The table lists the formation energy, mean nearest-neighbour distance and density of 18 crystals that contain selenium, calculated with PBEsol in SIESTA 5.4.2. The mean atomic mass is not a calculated result but follows from the formula.

```
crystal      structure  mean atomic mass (u)  formation energy (eV/atom)  mean nearest-neighbour distance (Å)  density (g/cm³)
PtPbTeSe        P4/mmm                   152                      -0.050                                2.883            10.30
NiTeSe            P3m1                    88                      -0.199                                2.479             7.36
ZnAu2SnSe3S         Cm                   106                      -0.123                                2.416             7.23
Cd2TeSe           R-3m                   108                      -0.358                                2.883             7.22
BiSbTe2Se           C2                   133                      -0.124                                2.870             7.07
CdHgTeSe           R3m                   130                      -0.314                                2.706             6.81
Zn3Te2Se          Immm                    88                      -0.211                                2.721             6.77
GeSnSe2             Cm                    87                      -0.392                                2.789             5.89
GeSnTeSe          Pmm2                    99                      -0.239                                2.852             5.87
GeSnSe2         P4/mmm                    87                      -0.359                                2.915             5.85
Cd4Te3Se           R3m                   114                      -0.357                                2.749             5.76
Cd8Te3Se5           Cm                   105                      -0.467                                2.686             5.63
Cd2SeS           I-42d                    84                      -0.602                                2.541             5.35
Ga4SeC2S           I-4                    52                      -0.143                                2.111             5.18
K2Cu2TeSe         P4mm                    69                      -0.545                                2.822             4.75
MgSnSeS            R3m                    64                      -0.914                                2.762             4.64
MgCd3SeS3          R3m                    67                      -0.860                                2.493             4.49
Mg4SnSe3S2        R-3m                    52                      -1.202                                2.717             4.13
```

On the whole, entries whose density is higher also show a higher formation energy. Despite a density of 7.22 g/cm³, higher than the 5.18 g/cm³ of Ga4SeC2S, Cd2TeSe has a formation energy of -0.358 eV/atom, which is lower than the -0.143 eV/atom of Ga4SeC2S. The 3 crystals that contain magnesium have a mean formation energy of -0.992 eV/atom, the others -0.299 eV/atom. In this set, the formation energy is highest for PtPbTeSe (-0.050 eV/atom) and lowest for Mg4SnSe3S2 (-1.202 eV/atom).